### Crystals that contain carbon: calculated Young's modulus and elastic constant C33

Here I report calculated Young's modulus and elastic constant C33 for 10 crystals that contain carbon. All values come from PET-OMat-S calculations carried out in UPET.

| crystal | Young's modulus (GPa) | C33 (GPa) |
|---|---|---|
| ZrAlC2 (R-3m) | 176.6 | 267 |
| MoGe2C3 (P6_3mc) | 219.8 | 376 |
| Ti4AlCdC2 (P-6m2) | 194.3 | 246 |
| NbCr4MoC6 (P-6m2) | 562.0 | 755 |
| Sc2Fe3Ru3C2 (P-4m2) | 248.2 | 335 |
| In2CS (R3m) | 79.8 | 112 |
| HfSi2C3 (I-4m2) | 137.6 | 308 |
| Hf5Al2C3 (R-3m) | 258.2 | 284 |
| Si12Sn3C (P3m1) | 112.1 | 168 |
| Ti2CrC2N (I4mm) | 376.9 | 476 |

I observe a tendency for the Young's modulus to increase along with the elastic constant C33, with some exceptions. An exception: MoGe2C3 has a higher elastic constant C33 than Hf5Al2C3 (376 GPa against 284 GPa), yet its Young's modulus of 219.8 GPa is lower than the 258.2 GPa of Hf5Al2C3. The Young's modulus ranges from 79.8 GPa for In2CS to 562.0 GPa for NbCr4MoC6. Some of these crystals exist only on paper, and calculations like mine do not show whether all of them can be made.